# Change in volume per atom and distance to the site's neighbours calculated for point defects in crystals that contain zinc

The table below lists the change in volume per atom and distance to the site's neighbours of 14 point defects in crystals that contain zinc. All values were calculated with PET-OMat-S in UPET.

```
crystal	crystal structure	defect	change in volume (%)	mean distance to neighbours (Å)
Zn2BeS3	P3m1	25% In	6.28	2.6661
HgZnTe2	P-4m2	25% In	4.39	2.8792
Zn2Cd2SeS3	Pm	8.33% Sb	2.47	2.6363
ZnGa2S4	P-42m	Cd-doped, cell of 28 atoms	2.20	2.5312
ZnCr2S4	spinel	Sb-doped, cell of 28 atoms	2.10	2.6036
Zn2SeS	P-4m2	25% Mn	1.74	2.4686
ZnTe	wurtzite	In-doped, cell of 36 atoms	1.60	2.8407
ZnS	P6_3mc	Ge-doped, cell of 32 atoms	1.38	2.4600
ZnGeAs2	I-42d	25% Ag, +3% biaxial strain in the (001) plane	0.53	2.5473
Zn3CdO4	Amm2	8.33% Cu	-0.15	2.0444
MgZn3O4	P-43m	16.7% Cu	-0.62	2.0039
Mg3ZnSn2O8	R-3m	Ge-doped, cell of 28 atoms	-2.47	1.8245
Zn4Te2SeS	Amm2	25% Cu	-3.84	2.4861
Na2ZnSe2	Ibam	12.5% N	-4.62	1.9783
```

I found that a larger distance to the site's neighbours usually went together with a larger change in volume per atom. The trend was broken by In-doped ZnTe and Cd-doped ZnGa2S4: although the distance to the site's neighbours of In-doped ZnTe (2.8407 Å) was larger than that of Cd-doped ZnGa2S4 (2.5312 Å), its change in volume per atom (1.60 %) was smaller than that of Cd-doped ZnGa2S4 (2.20 %). Zn2SeS with 25% Mn and Zn4Te2SeS with 25% Cu had almost the same distance to the site's neighbours (2.4686 Å and 2.4861 Å), but their change in volume per atom differed clearly, at 1.74 % and -3.84 %. The largest distance to the site's neighbours in the table was found for HgZnTe2 with 25% In, at 2.8792 Å, while the smallest distance to the site's neighbours was that of Ge-doped Mg3ZnSn2O8, at 1.8245 Å.